**Defect formation energy and density of states near the Fermi level in point defects in crystals that contain hafnium**

Below are 7 point defects in crystals that contain hafnium. For each, the defect formation energy and density of states near the Fermi level are given. The values come from PBEsol calculations in the unnamed code.

| crystal | crystal structure | defect | defect formation energy (eV) | DOS within 0.4 eV of the Fermi level (states/eV per atom) |
|---|---|---|---|---|
| HfTi2WO8 | Pmm2 | Hf-on-Ti antisite (site 2 of 2), cell of 24 atoms | -0.099 | 0.146 |
| ZrHf2Ti2N5 | C2/m | Hf-on-Ti antisite, cell of 30 atoms | -0.023 | 0.367 |
| HfTiSi3Ge | C2 | B interstitial, cell of 37 atoms | 0.641 | 0.295 |
| HfZn2 | cubic Laves | Hf-on-Zn antisite, cell of 24 atoms | 1.394 | 0.879 |
| HfTiSi4 | P2_1/m | Si vacancy (site 2 of 4), cell of 23 atoms | 1.744 | 0.313 |
| HfTiSiGe | Pm | Hf vacancy (next to 3 Ge and 4 Si), cell of 31 atoms | 2.817 | 0.454 |
| Zr4Hf4C3N5 | Cm | Hf vacancy (site 4 of 4), cell of 31 atoms | 5.773 | 0.217 |

The defect formation energy is highest for the Hf vacancy in Zr4Hf4C3N5, 5.773 eV, and lowest for the Hf-on-Ti antisite in HfTi2WO8, -0.099 eV. Sorting by density of states near the Fermi level gives no clear order in the defect formation energy. Defect energies here are for neutral defects. Atoms are exchanged with the pure elements.